The band gap and density of crystals of space group P3

The table below gives the band gap and density of 12 crystals of space group P3, calculated with PBE in VASP.

```
crystal      band gap (eV)  density (g/cm³)
Ta3NbV2N6              0.0            10.41
Hf3WMo2N6              0.0            11.83
Ti2Ta3WN6              0.0            11.29
TiWCN                  0.0             9.77
Ta3NbCr2C6             0.0             9.96
AlInI6O18              3.3             4.73
SiGeO4                 3.7             2.66
ZrTiSi2O8              4.1             2.25
TiSi3O8                4.2             2.00
BaNa2MgPNO8            4.4             3.69
HfSi3O8                5.0             2.88
ZrSi3O8                5.1             2.22
```

Crystals with a higher density tend to have a smaller band gap. Compare BaNa2MgPNO8 with SiGeO4: the density is 3.69 g/cm³ for BaNa2MgPNO8 and 2.66 g/cm³ for SiGeO4, so higher for BaNa2MgPNO8, whereas the band gap of BaNa2MgPNO8, 4.4 eV, is larger than that of SiGeO4, 3.7 eV. Taking the 7 crystals that contain oxygen separately gives a mean density of 2.92 g/cm³, while the remaining crystals average 10.65 g/cm³.

Calculations with PBE typically overestimate volumes by a small amount, leading to densities that are slightly too low. Calculations of this kind do not show whether all of these crystals can be made, and some of them exist only on paper.